Computed degree of spin polarisation near the Fermi level and maximum atomic spin moment of crystals of four elements

We run r2SCAN calculations in the unnamed plane-wave code on 14 crystals of four elements and collect their degree of spin polarisation near the Fermi level and maximum atomic spin moment in the table below. The geometry comes from another method: we relax each crystal structure with PBE before computing anything else. Unlike the other columns, the mean atomic mass follows from the formula rather than from the calculations.

| crystal | structure | degree of spin polarisation (%) | max. spin moment of an atom (μB) | mean atomic mass (u) |
|---|---|---|---|---|
| MnSnBi2O6 | Cm | 26.25 | 3.94 | 68.76 |
| Ti2NbPbO6 | P4/mmm | 69.31 | 1.69 | 49.18 |
| MgCd2CuO4 | P3m1 | 93.02 | 0.61 | 47.08 |
| CsLiCuF4 | P4/mmm | 100.00 | 0.76 | 39.91 |
| Mn3Ni3SbP2 | P-6 | 15.19 | 3.37 | 58.29 |
| BaCu2GeO4 | P-3m1 | 71.52 | 0.16 | 50.13 |
| La2TiCoO6 | Fm-3m | 100.00 | 2.57 | 48.06 |
| Ba2VBiO6 | P4/mmm | 63.66 | 0.64 | 63.06 |
| SrRu2PbO6 | P4mm | 65.56 | 1.17 | 59.30 |
| MgNiPd2O4 | C2/m | 58.11 | 0.45 | 44.98 |
| Mn3Ni3BiP2 | P-6 | 2.95 | 3.51 | 67.98 |
| BaSrRu2O6 | I-42m | 76.21 | 1.15 | 52.31 |
| SrHfTi2O6 | R32 | 82.95 | 0.58 | 45.78 |
| Co3NiPtSi5 | P4mm | 20.00 | 0.96 | 57.10 |

Compare Mn3Ni3SbP2 and SrRu2PbO6. Their mean atomic mass is nearly equal (58.29 u and 59.30 u), while their degree of spin polarisation near the Fermi level is clearly apart (15.19 % and 65.56 %). When the mean atomic mass goes up, the degree of spin polarisation near the Fermi level mostly goes down. Take BaSrRu2O6 and MgNiPd2O4. The mean atomic mass of BaSrRu2O6 is higher, 52.31 u against 44.98 u, but its degree of spin polarisation near the Fermi level, 76.21 %, is higher than that of MgNiPd2O4, 58.11 %. Another pair that doesn't fit is Ba2VBiO6 and Co3NiPtSi5. If you put their numbers side by side, the mean atomic mass is 63.06 u for Ba2VBiO6 and 57.10 u for Co3NiPtSi5, so Ba2VBiO6 has the higher mean atomic mass. The degree of spin polarisation near the Fermi level, though, is 63.66 % for Ba2VBiO6 and 20.00 % for Co3NiPtSi5, which makes it higher for Ba2VBiO6. If we split the table, the 3 crystals that contain manganese average 14.80 % in degree of spin polarisation near the Fermi level, while the rest average 72.76 %.